Gap between filled and empty levels and defect formation energy across a set of point defects in crystals that contain antimony

The table below lists the gap between filled and empty levels and defect formation energy of 14 point defects in crystals that contain antimony. All values were calculated with r2SCAN+D3(BJ) in GPAW 26.7.0.

```
crystal,crystal structure,defect,gap between filled and empty levels (eV),defect formation energy (eV)
BiSbTeSe2,R3m,"Te-on-Bi antisite, cell of 35 atoms",0.00,1.8
BiSb5Te5S4,Cm,"Sb vacancy (site 4 of 5), cell of 29 atoms",0.00,1.8
Sb4Te3Se3,P-1,"Se vacancy (3-fold site), cell of 29 atoms",0.25,1.6
Sb2Te3,R-3m,"Te interstitial, cell of 36 atoms",0.27,2.2
Bi2Sb2Te3Se3,R3m,"Se vacancy (site 2 of 3), cell of 29 atoms",0.37,2.2
BiSb3Te6,R3m,"Te vacancy (site 2 of 6), cell of 29 atoms",0.30,1.7
BiSb3Te3Se3,R3m,"Te vacancy (site 3 of 3), cell of 29 atoms",0.23,1.7
Bi2Sb2Te5Se,R3m,"Bi vacancy (site 2 of 2), cell of 29 atoms",0.00,2.4
SbOF,Pnma,"O vacancy, cell of 23 atoms",1.89,4.2
SbSI,Pnma,"Sb vacancy, cell of 23 atoms",0.00,2.8
Bi2Sb2Te3S3,R3m,"Te-on-S antisite (site 3 of 3), cell of 30 atoms",0.48,0.4
Sb6Te7Se2,C2/m,"Sb interstitial, cell of 31 atoms",0.00,1.7
Bi3SbTe4Se2,R3m,"Se vacancy (site 1 of 2), cell of 29 atoms",0.29,1.8
Sb2Te2Se,Cm,"Te vacancy (site 1 of 4), cell of 29 atoms",0.45,1.4
```

The gap between filled and empty levels and the defect formation energy show no clear connection in these results. The defect energies below assume that atoms are exchanged with the pure elements. The defects themselves are neutral.